Calculated band gaps, crystals of four elements

For 19 crystals of four elements, the band gaps were calculated with PBEsol0 in the unnamed code and collected in the table below. The crystal structures had been relaxed with PBEsol before these calculations. The mean atomic mass in the table was not a result of the calculations but followed from the formula.

```json
[
  {"crystal": "ZnHg4Te4Se", "structure": "R3m", "mean atomic mass (u)": 146, "band gap (eV)": 0.52},
  {"crystal": "MgHg4Te4Se", "structure": "R3m", "mean atomic mass (u)": 142, "band gap (eV)": 0.58},
  {"crystal": "Cd4Hg2SeS5", "structure": "P3m1", "mean atomic mass (u)": 91, "band gap (eV)": 1.73},
  {"crystal": "ScBiSeO2", "structure": "Cmcm", "mean atomic mass (u)": 73, "band gap (eV)": 2.37},
  {"crystal": "Sc4AlGaN6", "structure": "C2/m", "mean atomic mass (u)": 30, "band gap (eV)": 2.43},
  {"crystal": "Sc3Ga2InN6", "structure": "P3m1", "mean atomic mass (u)": 39, "band gap (eV)": 3.03},
  {"crystal": "AlGa3In2N6", "structure": "P31m", "mean atomic mass (u)": 46, "band gap (eV)": 3.07},
  {"crystal": "Ti2SiPbO8", "structure": "P3m1", "mean atomic mass (u)": 38, "band gap (eV)": 3.98},
  {"crystal": "BaSrTi2O6", "structure": "I4mm", "mean atomic mass (u)": 42, "band gap (eV)": 4.03},
  {"crystal": "Sr2ZrTiO6", "structure": "P4/mmm", "mean atomic mass (u)": 41, "band gap (eV)": 4.04},
  {"crystal": "Zr2Hf2GeO10", "structure": "R-3m", "mean atomic mass (u)": 51, "band gap (eV)": 4.52},
  {"crystal": "Sr2MnGeO6", "structure": "P-3m1", "mean atomic mass (u)": 40, "band gap (eV)": 4.66},
  {"crystal": "LuScGa2O6", "structure": "Cm", "mean atomic mass (u)": 46, "band gap (eV)": 4.91},
  {"crystal": "Sr2ZrSnO6", "structure": "Amm2", "mean atomic mass (u)": 48, "band gap (eV)": 5.01},
  {"crystal": "YScAl2O6", "structure": "I-42m", "mean atomic mass (u)": 28, "band gap (eV)": 5.41},
  {"crystal": "LuScAl2O6", "structure": "I-42m", "mean atomic mass (u)": 37, "band gap (eV)": 5.48},
  {"crystal": "Li2TaNbO6", "structure": "R3", "mean atomic mass (u)": 38, "band gap (eV)": 5.72},
  {"crystal": "Sc2Ga2SiO8", "structure": "C2/m", "mean atomic mass (u)": 30, "band gap (eV)": 5.87},
  {"crystal": "Sc2Al2SiO8", "structure": "C2/m", "mean atomic mass (u)": 23, "band gap (eV)": 6.39}
]
```

Where the band gap was larger, the mean atomic mass was mostly lower. Sr2ZrSnO6 and Sc4AlGaN6 did not fit this. The band gap of Sr2ZrSnO6 was larger (5.01 eV against 2.43 eV), but its mean atomic mass, 48 u, was higher than the 30 u of Sc4AlGaN6. At the two ends of the range of band gap stood Sc2Al2SiO8 with 6.39 eV and ZnHg4Te4Se with 0.52 eV.